# Sheets that contain sulfur: calculated work function and maximum atomic spin moment

Listed below are 6 sheets that contain sulfur together with their work function and maximum atomic spin moment. These values were obtained from LDA calculations in VASP 6.6.1. Structural relaxation was carried out in advance with PBE+D3(BJ), not with the method used for the values reported here.

```json
[
  {"crystal": "VSnSeS3", "form": "single layer", "work function (eV)": 5.831, "max. spin moment of an atom (μB)": 0.41},
  {"crystal": "VSnS4", "form": "3 layers", "work function (eV)": 6.170, "max. spin moment of an atom (μB)": 0.58},
  {"crystal": "HfVS4", "form": "2 layers", "work function (eV)": 5.986, "max. spin moment of an atom (μB)": 0.74},
  {"crystal": "VSn2S6", "form": "2 layers", "work function (eV)": 6.135, "max. spin moment of an atom (μB)": 0.82},
  {"crystal": "Fe2TeS", "form": "single layer", "work function (eV)": 4.601, "max. spin moment of an atom (μB)": 1.50},
  {"crystal": "MnS2", "form": "parallel, S over S", "work function (eV)": 6.010, "max. spin moment of an atom (μB)": 2.62}
]
```

- At 2.62 μB, the maximum atomic spin moment of MnS2 is the largest in this set. That of VSnSeS3, at 0.41 μB, is the smallest.
- The work function and the maximum atomic spin moment of these crystals do not appear to be related in any clear way.
- For HfVS4 and MnS2, the work function differs only slightly (5.986 eV against 6.010 eV), whereas the maximum atomic spin moment differs markedly (0.74 μB against 2.62 μB).